**Ionisation energy, band gap, surface energy and mean nearest-neighbour distance across a set of films with (010) faces**

We have now calculated the ionisation energy, band gap, surface energy and mean nearest-neighbour distance for 6 films with (010) faces, using PBEsol in VASP, and the results are collected in the table.

| crystal | crystal structure | film | ionisation energy (eV) | band gap (eV) | surface energy (J/m²) | mean nearest-neighbour distance (Å) |
|---|---|---|---|---|---|---|
| AlB3PN3(010) | Cm | 4.2 Å | 5.3 | 0.678 | 1.4 | 1.556 |
| Zn4SeS3(010) | Cm | 5.8 Å | 6.1 | 2.650 | 0.5 | 2.283 |
| Al2In2As3P(010) | Cm | 6.2 Å | 5.2 | 0.353 | 0.7 | 2.454 |
| CaCd2C3N6(010) | C2/m | 10.7 Å | 5.4 | 2.586 | 0.5 | 1.500 |
| GaIn2As2P(010) | Imm2 | 4.2 Å | 5.0 | 0.969 | 0.5 | 2.468 |
| Sc2S3(010) | C2/m | 5.5 Å | 5.3 | 1.403 | 0.7 | 2.462 |

Where the band gap is larger, the ionisation energy is usually higher too. A case that breaks the pattern is GaIn2As2P(010) next to AlB3PN3(010). Its band gap is larger, 0.969 eV compared with 0.678 eV, and still its ionisation energy is lower, 5.0 eV compared with 5.3 eV.

Splitting the table, we find a mean band gap of 0.667 eV for the 3 crystals that contain phosphorus and 2.213 eV for the others. None of the other crystals reaches the band gap of Zn4SeS3(010), which is 2.650 eV, and none goes below that of Al2In2As3P(010), which is 0.353 eV.